The table below lists the density of states near the Fermi level and maximum shift of a host atom of 13 point defects in crystals that contain tin. All values were calculated with PBE+D3(BJ) in the unnamed plane-wave code.

<table>
<tr><th>crystal</th><th>crystal structure</th><th>defect</th><th>DOS within 0.4 eV of the Fermi level (states/eV per atom)</th><th>max. shift of a host atom (Å)</th></tr>
<tr><td>PtSnSe3S</td><td>P3m1</td><td>S vacancy, cell of 23 atoms</td><td>0.20</td><td>0.718</td></tr>
<tr><td>TaSnS4</td><td>P2/m</td><td>Sn interstitial, cell of 25 atoms</td><td>0.32</td><td>0.552</td></tr>
<tr><td>SnO</td><td>P4/nmm</td><td>Sn vacancy, −0.75% biaxial strain in the (001) plane, cell of 31 atoms</td><td>0.11</td><td>0.182</td></tr>
<tr><td>Pt2SnSe6</td><td>R-3</td><td>Pt-on-Se antisite, cell of 36 atoms</td><td>0.20</td><td>0.256</td></tr>
<tr><td>CuSn3O4</td><td>Pmm2</td><td>Cu vacancy, cell of 31 atoms</td><td>0.25</td><td>0.170</td></tr>
<tr><td>PtSnTe4</td><td>P2/m</td><td>Sn-on-Pt antisite, cell of 24 atoms</td><td>0.43</td><td>0.234</td></tr>
<tr><td>VSnSe4</td><td>P2/m</td><td>Cu interstitial, cell of 25 atoms</td><td>0.48</td><td>0.460</td></tr>
<tr><td>Hf3SnSe8</td><td>P-3m1</td><td>Se vacancy (next to 3 Hf), cell of 35 atoms</td><td>0.14</td><td>0.393</td></tr>
<tr><td>Sn2TeSeS2</td><td>P3m1</td><td>H interstitial, cell of 37 atoms</td><td>0.28</td><td>0.256</td></tr>
<tr><td>NbSn2Se2S4</td><td>P3m1</td><td>Sn interstitial, cell of 37 atoms</td><td>0.36</td><td>0.380</td></tr>
<tr><td>HfSnSe2S2</td><td>P2/m</td><td>S vacancy, +0.5% biaxial strain in the (100) plane, cell of 23 atoms</td><td>0.17</td><td>0.418</td></tr>
<tr><td>ZrTi2SnTe8</td><td>P2/m</td><td>Te vacancy (next to 2 Ti and 1 Zr), cell of 23 atoms</td><td>0.45</td><td>0.448</td></tr>
<tr><td>Pt3SnSe7S</td><td>Pm</td><td>Pt vacancy (next to 2 S and 4 Se), cell of 23 atoms</td><td>0.33</td><td>0.530</td></tr>
</table>

Of all the crystals listed, the S vacancy in PtSnSe3S has the largest maximum shift of a host atom, at 0.718 Å. The smallest value belongs to the Cu vacancy in CuSn3O4, at 0.170 Å. Sorting the table by maximum shift of a host atom does not bring the density of states near the Fermi level into any recognizable order. The 6 crystals that contain sulfur have a mean maximum shift of a host atom of 0.476 Å, compared with 0.306 Å for the others.